We calculated the ionisation energy, band gap and electron affinity of 9 films that contain oxygen with LDA, using GPAW 26.7.0, and the results are collected in the table. The geometry of each crystal comes from an earlier relaxation with r2SCAN.

<table>
<tr><th>crystal</th><th>crystal structure</th><th>film</th><th>ionisation energy (eV)</th><th>band gap (eV)</th><th>electron affinity (eV)</th></tr>
<tr><td>SrSO3(010)</td><td>P2_1/m</td><td>10.5 Å</td><td>6.01</td><td>3.930</td><td>2.08</td></tr>
<tr><td>ZrO2(100)</td><td>P4_2/mnm</td><td>9.7 Å</td><td>7.82</td><td>3.849</td><td>3.98</td></tr>
<tr><td>LiGaO2(010)</td><td>Pna2_1</td><td>9.6 Å</td><td>6.79</td><td>2.806</td><td>3.98</td></tr>
<tr><td>SiO2(001)</td><td>rutile</td><td>6.7 Å</td><td>7.11</td><td>2.487</td><td>4.62</td></tr>
<tr><td>TiO2(001)</td><td>Pbcn</td><td>4.9 Å</td><td>7.24</td><td>2.386</td><td>4.85</td></tr>
<tr><td>GeO2(100)</td><td>rutile</td><td>11.1 Å</td><td>8.58</td><td>2.046</td><td>6.53</td></tr>
<tr><td>SiGeO4(010)</td><td>Cmmm</td><td>9.2 Å</td><td>7.72</td><td>1.994</td><td>5.72</td></tr>
<tr><td>ZnO(110)</td><td>zinc blende</td><td>9.7 Å</td><td>6.26</td><td>1.116</td><td>5.15</td></tr>
<tr><td>BaSrO2(11-20)</td><td>P-6m2</td><td>9.1 Å</td><td>2.46</td><td>1.024</td><td>1.44</td></tr>
</table>

The highest ionisation energy in the table belongs to GeO2(100), at 8.58 eV, and the lowest to BaSrO2(11-20), at 2.46 eV. There is a tendency here: where the electron affinity is larger, the ionisation energy is mostly higher as well. The tendency does not always hold. For ZnO(110) the electron affinity is 5.15 eV, for ZrO2(100) it is 3.98 eV. The ionisation energy of ZnO(110) is 6.26 eV, which is lower than the 7.82 eV of ZrO2(100).